# Calculated change in volume per atom and distance to the site's neighbours of point defects in crystals that contain antimony

The table lists the change in volume per atom and distance to the site's neighbours of 10 point defects in crystals that contain antimony, which we calculate with PBE in VASP.

| crystal | crystal structure | defect | change in volume (%) | mean distance to neighbours (Å) |
|---|---|---|---|---|
| Al5Sb2As2P | Cm | Si-doped, cell of 30 atoms | −0.1 | 2.447 |
| Al2In4Sb3P3 | Cm | 25% Ge | 0.7 | 2.650 |
| YPtSb | half-Heusler | 12.5% V | −1.8 | 2.666 |
| GaSb | zinc blende | 25% Si | 0.6 | 2.683 |
| ZrCoSb | half-Heusler | Pb-doped, cell of 24 atoms | 0.9 | 2.703 |
| InSb | zinc blende | Ga-doped, cell of 32 atoms | −1.2 | 2.729 |
| AlInSbN | R3m | Te-doped, cell of 28 atoms | 0.8 | 2.747 |
| Ga3SbAs2 | P3m1 | 16.7% Sn | 5.7 | 2.830 |
| AlGa3Sb4 | P-43m | In-doped, cell of 32 atoms | 1.7 | 2.830 |
| GaIn2Sb3 | Pm | 12.5% Pb | 1.7 | 2.983 |

The distance to the site's neighbours ranges from 2.447 Å for Si-doped Al5Sb2As2P to 2.983 Å for GaIn2Sb3 with 12.5% Pb. The change in volume per atom tends to rise with the distance to the site's neighbours: where the distance to the site's neighbours is larger, the change in volume per atom is mostly larger too. Ga-doped InSb and Al2In4Sb3P3 with 25% Ge go against this tendency: Ga-doped InSb has the larger distance to the site's neighbours (2.729 Å against 2.650 Å), yet its change in volume per atom is smaller, −1.2 % against 0.7 %. Among the crystals that contain gallium, 4 in all, the mean distance to the site's neighbours is 2.832 Å. For the rest it is 2.657 Å.